### Properties of antimony-doped crystals: maximum gap near the Fermi level, distance to the site's neighbours and change in volume per atom

The following entries cover 8 antimony-doped crystals. Their maximum gap near the Fermi level, distance to the site's neighbours and change in volume per atom are calculated values, obtained with rVV10 in the unnamed code.

```
crystal     crystal structure                      defect  max. gap near the Fermi level (eV)  mean distance to neighbours (Å)  change in volume (%)
BiTeF                  P6_3mc  Sb-doped, cell of 24 atoms                                 0.6                           3.0136                −1.521
WMo3Te4Se4               P3m1  Sb-doped, cell of 36 atoms                                 0.3                           2.8115                −0.437
MoS2                      R3m  Sb-doped, cell of 48 atoms                                 0.8                           2.7680                 0.950
SiSe2                    Ibam  Sb-doped, cell of 48 atoms                                 1.0                           2.6801                 1.253
Ge2SeS                 P2_1/m  Sb-doped, cell of 32 atoms                                 0.9                           2.6466                 0.675
SiS2                   P2_1/c  Sb-doped, cell of 36 atoms                                 1.7                           2.5316                 2.961
CuSiO3                   Pmma  Sb-doped, cell of 40 atoms                                 1.4                           2.1351                 7.632
SnPb3O4                  I4mm  Sb-doped, cell of 32 atoms                                 0.8                           2.1183                −1.682
```

No crystal in the table exceeds the change in volume per atom of Sb-doped CuSiO3, which is 7.632 %, and none falls below that of Sb-doped SnPb3O4, which is −1.682 %. Crystals with a larger change in volume per atom tend to have a larger maximum gap near the Fermi level as well, although the relation is not strict. Compared with Sb-doped SnPb3O4, Sb-doped WMo3Te4Se4 has the larger change in volume per atom (−0.437 % against −1.682 %) and yet the smaller maximum gap near the Fermi level (0.3 eV against 0.8 eV). Crystals that contain silicon, 3 in number, show a mean change in volume per atom of 3.949 %, compared with −0.403 % for the rest.